The table lists the density, maximum zone-centre phonon frequency without LO shift and minimum optical phonon frequency of 9 crystals of space group R-3m, all calculated with SevenNet-0 in SevenNet 0.13.0.

| crystal | density (g/cm³) | max. phonon at Γ, no LO shift (cm⁻¹) | min. optical phonon at Γ (cm⁻¹) |
|---|---|---|---|
| TiTaW2Mo4 | 12.6 | 226.6 | 74.53 |
| CoAgO2 | 7.6 | 471.5 | -39.36 |
| RePbF6 | 7.2 | 588.4 | -71.71 |
| Zr2CO | 6.9 | 451.1 | 146.91 |
| RbLuO2 | 6.6 | 537.6 | -71.99 |
| Zr3Ge3N8 | 5.9 | 806.7 | 130.11 |
| AlNi | 5.7 | 348.7 | 228.79 |
| CaZr4O8 | 4.4 | 433.8 | 37.31 |
| ScCuF4 | 4.1 | 428.5 | -41.72 |

TiTaW2Mo4 has the highest density in the table, 12.6 g/cm³, while ScCuF4 has the lowest, 4.1 g/cm³. Knowing the density here tells you little about the maximum zone-centre phonon frequency without LO shift. A minus sign on a phonon frequency here marks an imaginary frequency. If one shows up, this form of the structure is not stable.